### Crystals that contain germanium: Young's modulus, maximum zone-centre phonon frequency without LO shift and mean nearest-neighbour distance

We compute the Young's modulus, maximum zone-centre phonon frequency without LO shift and mean nearest-neighbour distance of 6 crystals that contain germanium with PET-OMAD-S, using UPET, and collect the results in the table.

```
crystal,structure,Young's modulus (GPa),"max. phonon at Γ, no LO shift (cm⁻¹)",mean nearest-neighbour distance (Å)
Hf4Si3Ge,Cmmm,92.0,339.11,2.70
Si4Ge2C,Cm,149.9,708.90,2.13
Si2GeSn3N8,C2,174.5,902.95,1.81
Ti3NbSi2Ge2,Pmm2,187.4,412.04,2.66
WGeO5,Amm2,219.1,875.29,1.86
NbWSi2Ge2,Cm,309.8,332.71,2.66
```

Of all entries, Hf4Si3Ge has the largest mean nearest-neighbour distance, at 2.70 Å, and Si2GeSn3N8 has the smallest, at 1.81 Å. A larger mean nearest-neighbour distance tends to go with a lower maximum zone-centre phonon frequency without LO shift in this set. An exception is Hf4Si3Ge, whose mean nearest-neighbour distance of 2.70 Å is larger than that of NbWSi2Ge2 (2.66 Å), while its maximum zone-centre phonon frequency without LO shift, 339.11 cm⁻¹, is higher than that of NbWSi2Ge2, 332.71 cm⁻¹.